# Calculated effective electron mass and refractive index of crystals of space group Cm that contain oxygen

Using the unnamed code at the PBEsol level, I obtained the effective electron mass and refractive index for 10 crystals of space group Cm that contain oxygen, as tabulated below. Note on the mass column: these values follow from the formulas and were not computed.

```
crystal    electron mass (mₑ)  long-wavelength refractive index  mean atomic mass (u)
In2SiGeO7               0.295                              1.93                    40
Al2GaInO6               0.296                              1.99                    33
Ga2SiGeO7               0.318                              1.92                    32
YAl2InO6                0.319                              2.02                    35
Lu3YO6                  0.424                              2.14                    71
Al2SiGeO7               0.438                              1.80                    24
Sc2GeSnO7               0.505                              1.99                    36
Ba3SrCaO5               0.589                              2.05                    62
LuYO3                   1.058                              2.12                    62
LuY2ScO6                1.500                              2.07                    49
```

A higher refractive index mostly goes along with a higher mean atomic mass in this set. An exception: YAl2InO6 has a higher refractive index than In2SiGeO7 (2.02 against 1.93), yet its mean atomic mass of 35 u is lower than the 40 u of In2SiGeO7. The refractive index ranges from 1.80 for Al2SiGeO7 to 2.14 for Lu3YO6.